Calculated Young's modulus, longitudinal speed of sound, elastic constant C11 and transverse speed of sound for crystals that contain silicon

Calculations with PBEsol in the unnamed code supplied the Young's modulus, longitudinal speed of sound, elastic constant C11 and transverse speed of sound for the 13 crystals that contain silicon listed here.

```
crystal,structure,Young's modulus (GPa),longitudinal speed of sound (km/s),C11 (GPa),transverse speed of sound (km/s)
SiSn5,P-3m1,58.9,3.771,79,2.1
Zn2SiGeSb4,I-4,77.2,4.194,83,2.4
IrRuSiGe,P4mm,171.0,5.144,412,2.3
Ti3Ta3SiGe2,P-62m,238.9,5.543,301,3.0
ThRu2Si2,I4/mmm,237.5,5.618,293,3.1
CuSiAsS,R3m,109.2,5.696,153,3.1
WSiGe,P3_212,324.2,5.869,380,3.4
Sr3TaAl3Si2O14,P321,134.0,6.140,155,3.4
Ti2PtSi2,P4/mbm,265.0,6.372,343,3.6
Si9Ge5,R3m,141.9,6.817,170,4.1
MoSiC2,P6_3mc,265.5,8.194,376,4.4
MoSi2C3,P3m1,317.0,9.132,427,5.2
TiSiO4,I-4m2,247.8,9.446,392,4.9
```

As a rule, though not without exceptions, the transverse speed of sound rises with the longitudinal speed of sound. The trend fails for IrRuSiGe against Zn2SiGeSb4: IrRuSiGe leads in longitudinal speed of sound (5.144 km/s against 4.194 km/s), but its transverse speed of sound is lower (2.3 km/s against 2.4 km/s). Among these crystals, TiSiO4 has the highest longitudinal speed of sound, at 9.446 km/s, and SiSn5 the lowest, at 3.771 km/s.

These calculations do not reveal whether each crystal can be made in practice. Some of the structures considered here are purely hypothetical.